For 12 crystals that contain lanthanum, the elastic constant C33 and formation energy were calculated with PBEsol using the unnamed code, and the results are collected in the following table.

```
crystal	structure	C33 (GPa)	formation energy (eV/atom)
LaSi2Ge2	P-3m1	112.09	-0.302
LaLuSc2O6	R3	182.94	-3.571
La2MnNiO6	R-3	297.90	-2.536
LaPd2Si3	P6/mmm	251.06	-0.715
LaAlGa	P-6m2	86.85	-0.596
LaIrGe	I4_1md	198.22	-0.810
LaAuPb	P6_3mc	91.26	-0.728
ThLaAg4	P6/mmm	73.77	-0.212
LaSc2N3	P-3m1	373.96	-1.682
La2Ni2Sn	P4/mbm	108.48	-0.533
LaPd5	P6/mmm	243.69	-0.547
La2Mg17	R-3m	82.33	-0.066
```

Crystals with a higher elastic constant C33 tend to have a lower formation energy, although the relation is not strict. A case that does not fit is that of LaSi2Ge2 and LaAlGa. The elastic constant C33 is 112.09 GPa for LaSi2Ge2 and 86.85 GPa for LaAlGa, and the formation energy is -0.302 eV/atom and -0.596 eV/atom, so the crystal with the higher elastic constant C33 here has the higher formation energy. LaPd2Si3 also departs from the tendency. Its elastic constant C33 of 251.06 GPa is higher than the 182.94 GPa of LaLuSc2O6, yet its formation energy, -0.715 eV/atom, is higher than that of LaLuSc2O6, which is -3.571 eV/atom. The values of formation energy span the interval between LaLuSc2O6, at -3.571 eV/atom, and La2Mg17, at -0.066 eV/atom.